Calculations with PBEsol in VASP gave the lattice parameter c, formation energy and volume per atom of the 10 crystals of space group I4/m that contain nitrogen in this table. The mean atomic mass is not a calculated result. It follows from the formula.

```
crystal,c (Å),formation energy (eV/atom),volume per atom (Å³),mean atomic mass (u)
ZrHf4N5,4.51,-1.980,11.4,88
Ta4VN5,4.32,-1.106,10.2,84
Zr4HfN5,4.54,-1.976,11.7,61
Nb4CN4,4.22,-1.026,11.3,49
Zr4CrN5,4.52,-1.631,11.3,49
HfV4N5,4.13,-1.360,9.2,45
YSc4N5,4.57,-2.008,11.8,34
Sc4GaN5,4.45,-1.664,10.9,32
Ti4CrN5,4.20,-1.670,9.1,31
V4N5,3.96,-1.143,8.9,30
```

As a tendency, the volume per atom is larger where the lattice parameter c is larger. The tendency does not hold for Sc4GaN5 against Nb4CN4. With a lattice parameter c of 4.45 Å against 4.22 Å, Sc4GaN5 still has a volume per atom of 10.9 Å³, which is smaller than the 11.3 Å³ of Nb4CN4.